**Table of Young's modulus, Poisson's ratio and longitudinal speed of sound for crystals of space group F-43m**

Calculations with PET-OMAD-S, performed in UPET, provide the Young's modulus, Poisson's ratio and longitudinal speed of sound of the 16 crystals of space group F-43m tabulated below.

```
crystal,Young's modulus (GPa),Poisson's ratio,longitudinal speed of sound (km/s)
MgIn4CdTe8,32,0.3732,3.135
NbWMo2,231,0.3407,5.399
MgIn4CdSe8,31,0.4099,3.557
TaW2Mo,260,0.3333,4.831
GaInSb2,57,0.2803,3.609
GaAgPtRu,131,0.3896,4.402
Hf5SiN8,276,0.2982,6.063
Cd8Te6SeS,34,0.3651,3.222
Be5Pd,283,0.1762,8.014
Hf5GeN8,258,0.3042,5.860
TiSiO4,68,0.3994,8.759
LiMgPtSn,103,0.3112,4.052
MgZnAl4O8,263,0.2698,8.984
Y4MgZnSe8,52,0.3469,4.140
VAlRe2,189,0.3774,5.096
MgIn4CdS8,60,0.3534,4.668
```

Of all crystals listed, MgZnAl4O8 shows the highest longitudinal speed of sound (8.984 km/s). At the other end of the range stands MgIn4CdTe8, with 3.135 km/s. Crystals with a higher Young's modulus tend to have a higher longitudinal speed of sound as well, although the relation is not strict.

Against this tendency, TaW2Mo has a higher Young's modulus than TiSiO4 (260 GPa and 68 GPa) but a lower longitudinal speed of sound (4.831 km/s and 8.759 km/s). The sequence MgIn4CdS8 4.668 km/s, MgIn4CdSe8 3.557 km/s, MgIn4CdTe8 3.135 km/s follows one element down its group while the other elements stay the same. Over this sequence the longitudinal speed of sound goes down at each step.